This table collects calculated lattice parameter c and formation energy for 13 crystals of space group P31m that contain nitrogen. The calculations used MACE-MPA-0+D3(BJ) and were carried out in MACE. No calculation is needed for the mean atomic mass, which is fixed by the formula.

```
crystal,c (Å),mean atomic mass (u),formation energy (eV/atom)
B6Sb5N,5.787,57.31,0.372
B6As5N,5.431,37.79,-0.006
Ga6As5N,6.383,67.25,-0.278
AlIn5N6,5.612,57.09,-0.286
B6P5N,5.173,19.48,-0.366
AlIn2Si3C3N3,5.274,34.91,-0.402
Al2InSi3C3N3,5.123,27.59,-0.663
AlGa5N6,5.182,38.30,-0.789
Al3GaIn2N6,5.339,38.70,-0.834
ScAl2Ga3N6,5.160,32.68,-1.113
AlB5N6,4.287,13.76,-1.224
Al5InN6,5.106,27.81,-1.288
Al5GaN6,5.027,24.06,-1.397
```

There is a positive tendency: where the formation energy is higher, the lattice parameter c is usually larger. B6P5N is an exception to this: its formation energy is higher than that of Al3GaIn2N6 (-0.366 eV/atom against -0.834 eV/atom), yet its lattice parameter c is smaller (5.173 Å against 5.339 Å). Of the crystals in the table, B6Sb5N has the highest formation energy, at 0.372 eV/atom, and Al5GaN6 has the lowest formation energy, at -1.397 eV/atom.